The following table gives densities of states near the Fermi level for 9 crystals of two elements, as calculated by GPAW at the PBEsol level. The calculations use structures previously relaxed with r2SCAN. The mean atomic mass listed for each crystal follows directly from its formula.

| crystal | structure | DOS within 0.2 eV of the Fermi level (states/eV per atom) | mean atomic mass (u) |
|---|---|---|---|
| ScH2 | fluorite | 0.24 | 15.66 |
| TiC | P6_3mc | 0.13 | 29.94 |
| OsB2 | Pmmn | 0.20 | 70.62 |
| CuSe | rock salt | 0.52 | 71.26 |
| Al2Pt | antifluorite | 0.39 | 83.01 |
| Cu3Pb | Pmmn | 0.28 | 99.46 |
| PtSi | zinc blende | 0.40 | 111.58 |
| RuSn2 | I4/mcm | 0.68 | 112.83 |
| TiAu4 | I4/m | 0.68 | 167.15 |

A higher mean atomic mass mostly goes with a higher density of states near the Fermi level. Cu3Pb departs from the tendency relative to CuSe: mean atomic mass 99.46 u against 71.26 u, density of states near the Fermi level 0.28 states/eV per atom against 0.52 states/eV per atom. Its density of states near the Fermi level is thus lower although its mean atomic mass is higher. Mean atomic mass is almost equal for PtSi (111.58 u) and RuSn2 (112.83 u), whereas density of states near the Fermi level is 0.40 states/eV per atom and 0.68 states/eV per atom respectively.